**Calculated minimum direct gaps for crystals with the antifluorite structure**

This table collects calculated minimum direct gaps for 6 crystals with the antifluorite structure. The method throughout is HSE06, and the program is PySCF. All structures were first relaxed with PBEsol. Only then were the listed properties calculated, with a different method. The mean atomic mass listed here follows from the formula alone and is not an output of the calculations.

```json
[
  {"crystal": "Li2S", "minimum direct gap (eV)": 5.4, "mean atomic mass (u)": 15.31},
  {"crystal": "Li2Se", "minimum direct gap (eV)": 4.5, "mean atomic mass (u)": 30.95},
  {"crystal": "Li2Te", "minimum direct gap (eV)": 4.0, "mean atomic mass (u)": 47.16},
  {"crystal": "Rb2S", "minimum direct gap (eV)": 3.5, "mean atomic mass (u)": 67.67},
  {"crystal": "K2Se", "minimum direct gap (eV)": 3.1, "mean atomic mass (u)": 52.39},
  {"crystal": "K2Te", "minimum direct gap (eV)": 3.0, "mean atomic mass (u)": 68.60}
]
```

As a rule, crystals with a higher mean atomic mass have a smaller minimum direct gap, though the tendency is not strict. Rb2S and K2Se show an exception. The mean atomic mass is higher for Rb2S (67.67 u, against 52.39 u for K2Se), yet the minimum direct gap of Rb2S is larger: 3.5 eV against 3.1 eV. Consider Li2S 5.4 eV, Li2Se 4.5 eV, Li2Te 4.0 eV. Here one element moves down its group while the rest stay the same, and the minimum direct gap decreases each time.